Using LAMMPS 22 Jul 2025 and EAM, I worked out the density, mean nearest-neighbour distance and bulk modulus of 15 crystals of space group Imm2. The results are gathered in the table.

| crystal | density (g/cm³) | mean nearest-neighbour distance (Å) | bulk modulus (GPa) |
|---|---|---|---|
| FeNiPd | 9.7 | 2.5722 | 156.0 |
| FeCoPd | 9.7 | 2.5749 | 172.2 |
| TiTaMo2 | 10.5 | 2.7658 | 191.2 |
| CoNiCu2 | 8.8 | 2.5146 | 132.8 |
| FeCoNi | 8.6 | 2.4966 | 155.2 |
| Fe2CoNi | 8.4 | 2.5119 | 146.9 |
| Ni3Pd | 9.7 | 2.5453 | 145.0 |
| Co3NiCu | 8.8 | 2.4900 | 167.0 |
| CoNiCu | 8.9 | 2.5061 | 162.1 |
| Fe2Co2Ni | 8.5 | 2.5022 | 149.9 |
| AlW2Mo | 12.5 | 2.7189 | 235.7 |
| Al2CoPt2 | 11.6 | 2.6557 | 173.2 |
| Co3Pd | 9.6 | 2.5360 | 177.9 |
| Co2NiCu2 | 8.9 | 2.5046 | 158.3 |
| FeCoPt | 14.2 | 2.5370 | 194.2 |

Of all the crystals in the table, AlW2Mo has the highest bulk modulus, 235.7 GPa. The lowest bulk modulus, 132.8 GPa, belongs to CoNiCu2. I see a general tendency for the density to be higher when the bulk modulus is higher. It is a tendency, not a law. The rule does not hold for Co3NiCu compared with Ni3Pd. Its bulk modulus is higher (167.0 GPa versus 145.0 GPa), but its density is lower (8.8 g/cm³ versus 9.7 g/cm³).